Table 1 lists the Poisson's ratio, elastic constant C13 and maximum zone-centre phonon frequency without LO shift of 10 crystals of space group I4/mmm, calculated at the PBEsol level with VASP 6.6.1.

```
crystal,Poisson's ratio,C13 (GPa),"max. phonon at Γ, no LO shift (cm⁻¹)"
TaNb2,0.3842,148.3,198
Sn4PbS5,0.2784,15.4,219
NiCu2Pt,0.3683,185.5,253
NbW4,0.2960,189.1,255
CaRu2As2,0.2709,65.3,284
CaCu2Si2,0.2574,75.1,406
Bi2SO2,0.3887,47.7,455
Sc3GaN4,0.2193,132.6,557
Hf2NbC3,0.1971,109.4,657
Zr2VN3,0.2605,109.1,662
```

Among the crystals listed, the highest elastic constant C13 is found for NbW4, at 189.1 GPa, while Sn4PbS5 has the lowest, at 15.4 GPa. Comparing the elastic constant C13 with the maximum zone-centre phonon frequency without LO shift across the table reveals no clear trend. A mean elastic constant C13 of 148.9 GPa is found for the 3 crystals that contain niobium, and one of 90.1 GPa for all others.